The table below lists the formation energy and density of states near the Fermi level of 8 crystals of space group P-3m1 that contain nitrogen, which I calculated with PBEsol in VASP 6.6.1. I have included the mean atomic mass, but it was not calculated in the same sense as the other columns. It comes from the formula alone.

| crystal | mean atomic mass (u) | formation energy (eV/atom) | DOS within 0.2 eV of the Fermi level (states/eV per atom) |
|---|---|---|---|
| NbV2N3 | 39 | −1.17 | 0.72 |
| V3WN4 | 49 | −1.13 | 0.32 |
| ZrRuN2 | 55 | −0.54 | 0.66 |
| ZrWMo2N4 | 65 | −0.78 | 0.38 |
| TaMo3N4 | 66 | −0.75 | 0.35 |
| TiTa2CN2 | 75 | −1.25 | 0.40 |
| HfW2MoN4 | 87 | −0.75 | 0.35 |
| Hf4In2CN | 121 | −0.98 | 0.35 |

At one end of the range in formation energy stands ZrRuN2 with −0.54 eV/atom, at the other TiTa2CN2 with −1.25 eV/atom. In this set, the mean atomic mass and the formation energy appear to vary independently of each other. Among the 3 crystals that contain molybdenum, the formation energy averages −0.76 eV/atom. Among the others it averages −1.01 eV/atom. I should add that calculations of this kind cannot show whether every crystal here can be made. Some exist only on paper.